Films with (11-20) faces that contain sulfur: calculated mean nearest-neighbour distance, minimum direct gap, surface energy and ionisation energy

For 13 films with (11-20) faces that contain sulfur I computed the mean nearest-neighbour distance, minimum direct gap, surface energy and ionisation energy with r2SCAN. The calculations were carried out in the unnamed code, and the table summarizes the results.

| crystal | crystal structure | film | mean nearest-neighbour distance (Å) | minimum direct gap (eV) | surface energy (J/m²) | ionisation energy (eV) |
|---|---|---|---|---|---|---|
| KBiS2(11-20) | R-3m | 12.3 Å | 2.74 | 2.238 | 0.35 | 4.582 |
| In2CS(11-20) | R3m | 9.6 Å | 2.25 | 0.482 | 0.89 | 4.812 |
| GeSnSeS(11-20) | R3m | 6.0 Å | 2.45 | 1.461 | 0.32 | 5.148 |
| InCdSbS(11-20) | R3m | 6.6 Å | 2.59 | 1.479 | 0.37 | 5.330 |
| LiCuS(11-20) | P6_3/mmc | 5.8 Å | 2.25 | 2.687 | 0.66 | 5.399 |
| Mg4Se3S(11-20) | P-6m2 | 11.1 Å | 2.53 | 2.858 | 0.49 | 5.587 |
| ZnHg2SeS2(11-20) | P3m1 | 8.3 Å | 2.42 | 1.310 | 0.19 | 5.861 |
| Be3CdSeS3(11-20) | R3m | 5.4 Å | 2.14 | 2.318 | 0.34 | 6.069 |
| Zn2Cd2SeS3(11-20) | R3m | 8.0 Å | 2.38 | 2.243 | 0.42 | 6.176 |
| Zn2SeS(11-20) | P3m1 | 3.9 Å | 2.29 | 3.433 | 0.35 | 6.391 |
| CdS(11-20) | wurtzite | 4.2 Å | 2.46 | 2.748 | 0.38 | 6.405 |
| MgCdS2(11-20) | P3m1 | 10.2 Å | 2.43 | 2.865 | 0.53 | 6.475 |
| ZnS(11-20) | wurtzite | 3.8 Å | 2.24 | 3.646 | 0.42 | 6.551 |

On the whole, the minimum direct gap rises with the ionisation energy: where the ionisation energy is higher, the minimum direct gap is mostly larger too. The trend breaks down for ZnHg2SeS2(11-20) relative to KBiS2(11-20). Its ionisation energy is higher, at 5.861 eV against 4.582 eV, but its minimum direct gap is smaller, at 1.310 eV against 2.238 eV. Of the crystals in the table, ZnS(11-20) has the largest minimum direct gap, 3.646 eV, and In2CS(11-20) has the smallest, 0.482 eV.